Crystals of space group P2_1 that contain germanium: lattice parameter a and lattice parameter b

In this experiment 9 crystals of space group P2_1 that contain germanium were calculated with PBEsol in GPAW 26.7.0, and their lattice parameter a and lattice parameter b are set out below.

| crystal | a (Å) | b (Å) |
|---|---|---|
| SiGe5 | 5.888 | 5.881 |
| CoReGe2 | 4.797 | 4.685 |
| PdRuSiGe | 4.787 | 4.754 |
| CoPdSiGe | 4.694 | 4.691 |
| CoPdGe2 | 4.771 | 4.753 |
| Co2GeSeS2 | 5.521 | 5.518 |
| TiGeN2O | 5.761 | 5.238 |
| Ru2SiGe | 4.757 | 4.764 |
| Co4Si3Ge | 6.272 | 4.442 |

Ordering the crystals by lattice parameter a does not bring the lattice parameter b into any recognisable order. The lattice parameter a ranges from 4.694 Å for CoPdSiGe to 6.272 Å for Co4Si3Ge.